Young's modulus and volume per atom of crystals that contain copper

Each of the 7 crystals that contain copper in the table was calculated with PET-OMAD-S in UPET 0.3.1, and the columns give the Young's modulus and volume per atom that came out.

\begin{tabular}{lrrr}
\hline
crystal & structure & Young's modulus (GPa) & volume per atom (Å³) \\
\hline
Cd8Cu3Pt & Pm-3m & 43 & 19.99 \\
ZnCuS2 & P-4m2 & 49 & 18.02 \\
In2Cu2Se3S & C2 & 56 & 23.20 \\
CuAu2Sn3 & Cmc2\_1 & 67 & 21.11 \\
HfCu & R-3m & 81 & 17.06 \\
LuTlCu2 & Heusler & 83 & 17.33 \\
AlCuAg & C2/m & 112 & 14.34 \\
\hline
\end{tabular}

Among these crystals, Cd8Cu3Pt has the lowest Young's modulus, 43 GPa, while AlCuAg has the highest Young's modulus, 112 GPa. A lower Young's modulus is usually found in the crystals with a larger volume per atom, although not in every case. Compare In2Cu2Se3S with Cd8Cu3Pt. Although In2Cu2Se3S has a larger volume per atom (23.20 Å³ versus 19.99 Å³), its Young's modulus is higher (56 GPa versus 43 GPa).